Using CP2K with rev-vdW-DF2, we calculated the maximum zone-centre phonon frequency without LO shift, band gap and mean nearest-neighbour distance of 8 crystals of space group P-4m2. The table summarizes the values.

\begin{tabular}{lrrr}
\hline
crystal & max. phonon at Γ, no LO shift (cm⁻¹) & band gap (eV) & mean nearest-neighbour distance (Å) \\
\hline
Pb2TeSe & 115.9 & 0.2 & 3.048 \\
Hg2TeSe & 142.4 & 0.0 & 2.771 \\
ZnCdTe2 & 147.2 & 0.6 & 2.735 \\
Cd2TeSe & 163.4 & 0.3 & 2.741 \\
AgInTe2 & 166.3 & 0.0 & 2.814 \\
ZnCdSe2 & 182.1 & 0.6 & 2.542 \\
Zn2TeSe & 196.1 & 0.7 & 2.548 \\
Al2SbP & 373.0 & 0.7 & 2.493 \\
\hline
\end{tabular}

Of the crystals in the table, Al2SbP has the highest maximum zone-centre phonon frequency without LO shift, at 373.0 cm⁻¹, and Pb2TeSe has the lowest, at 115.9 cm⁻¹. In most cases, a larger mean nearest-neighbour distance goes together with a lower maximum zone-centre phonon frequency without LO shift. Compare AgInTe2 and ZnCdTe2: the mean nearest-neighbour distance is larger for AgInTe2 (2.814 Å as opposed to 2.735 Å), yet the maximum zone-centre phonon frequency without LO shift of AgInTe2 is higher, at 166.3 cm⁻¹ against 147.2 cm⁻¹. Of the crystals in the table, 5 contain selenium. Their mean maximum zone-centre phonon frequency without LO shift is 160.0 cm⁻¹, while the remaining crystals average 228.8 cm⁻¹. The series Zn2TeSe 196.1 cm⁻¹, Cd2TeSe 163.4 cm⁻¹, Hg2TeSe 142.4 cm⁻¹ replaces one element by the next one down its group. The maximum zone-centre phonon frequency without LO shift decreases at every step.